What follows is a table of 13 crystals of space group I-4m2, each given with its elastic constant C13, formation energy and Poisson's ratio. None of these figures was measured: they come from calculations with LDA, carried out in CP2K 2026.2.

| crystal | C13 (GPa) | formation energy (eV/atom) | Poisson's ratio |
|---|---|---|---|
| B3SbAs2 | 67 | 0.149 | 0.1534 |
| Ge4Sn | 42 | 0.043 | 0.2188 |
| GaIn2Sb3 | 38 | -0.112 | 0.2828 |
| AlIn2Sb2P | 43 | -0.148 | 0.2811 |
| AlB2AsP2 | 73 | -0.204 | 0.2001 |
| In3As2P | 50 | -0.207 | 0.2972 |
| Al2TlP3 | 60 | -0.335 | 0.2810 |
| AlGa2As3 | 53 | -0.385 | 0.2474 |
| Al2InAsP2 | 59 | -0.443 | 0.2743 |
| Cd5Se2S3 | 54 | -0.609 | 0.3691 |
| Cd3SeS2 | 55 | -0.618 | 0.3694 |
| Zn5TeSe2S2 | 59 | -0.706 | 0.3093 |
| ScBSe3 | 36 | -0.718 | 0.2874 |

The highest formation energy in the table belongs to B3SbAs2 (0.149 eV/atom), the lowest to ScBSe3 (-0.718 eV/atom). A higher formation energy usually goes along with a lower Poisson's ratio, although the pattern is not strict.

The trend fails for GaIn2Sb3 against AlGa2As3: GaIn2Sb3 leads in formation energy (-0.112 eV/atom against -0.385 eV/atom), but its Poisson's ratio is higher (0.2828 against 0.2474). One more counterexample is found in In3As2P and Al2InAsP2. Even though In3As2P has the higher formation energy of the two (-0.207 eV/atom versus -0.443 eV/atom), the Poisson's ratio of In3As2P is higher, at 0.2972 compared with 0.2743.